# Table of band gap and density for crystals that contain oxygen

Below are band gap and density for 11 crystals that contain oxygen. Every value comes from PBE calculations done in VASP 6.6.1.

<table>
<tr><th>crystal</th><th>band gap (eV)</th><th>density (g/cm³)</th></tr>
<tr><td>Hf3WO8 (Amm2)</td><td>0.000</td><td>10.71</td></tr>
<tr><td>Li4CoCuO4 (P2/m)</td><td>0.000</td><td>3.72</td></tr>
<tr><td>Ba2TaBiO6 (P4/mmm)</td><td>0.000</td><td>7.72</td></tr>
<tr><td>Zr3Ti2O10 (I4/mmm)</td><td>1.392</td><td>5.58</td></tr>
<tr><td>MnCo6O8 (Fm-3m)</td><td>0.000</td><td>5.92</td></tr>
<tr><td>ScTaO4 (Pbcn)</td><td>3.157</td><td>6.80</td></tr>
<tr><td>TaPO4 (Cmcm)</td><td>0.000</td><td>6.76</td></tr>
<tr><td>BaCaZr2O6 (Cmcm)</td><td>3.457</td><td>5.32</td></tr>
<tr><td>LuScO3 (R-3)</td><td>4.407</td><td>6.87</td></tr>
<tr><td>Zn2Cd3GeO6 (P3m1)</td><td>0.000</td><td>5.86</td></tr>
<tr><td>AlBiO3 (Pmm2)</td><td>0.000</td><td>7.34</td></tr>
</table>

No clear relation between band gap and density shows up in this table. Hf3WO8 has the highest density of the set, 10.71 g/cm³, while the lowest density is that of Li4CoCuO4, 3.72 g/cm³.

PBE usually gives volumes slightly larger than measured, and so densities slightly too low.